The table below lists the effective hole mass and minimum direct gap of 7 crystals that contain iodine, all calculated with r2SCAN in VASP. The geometries were taken from an earlier relaxation with rev-vdW-DF2.

```
crystal  structure  hole mass (mₑ)  minimum direct gap (eV)
Ca3SnI8       P3m1           2.321                    2.534
Cd2PI         P3m1           0.178                    0.427
Ba3SnI8       P3m1           1.931                    2.271
Ge3SnI8       P3m1           3.295                    1.865
HgAsI2N       Amm2           0.769                    1.548
MgPbI4        R-3m           0.954                    2.241
HgSbI2N       Amm2           0.849                    1.734
```

As a rule of thumb for this table, a larger effective hole mass goes along with a larger minimum direct gap, though not in every case. Ge3SnI8 and Ba3SnI8 break the pattern: Ge3SnI8 has the larger effective hole mass of the two (3.295 mₑ versus 1.931 mₑ), and still its minimum direct gap (1.865 eV) is smaller than that of Ba3SnI8 (2.271 eV).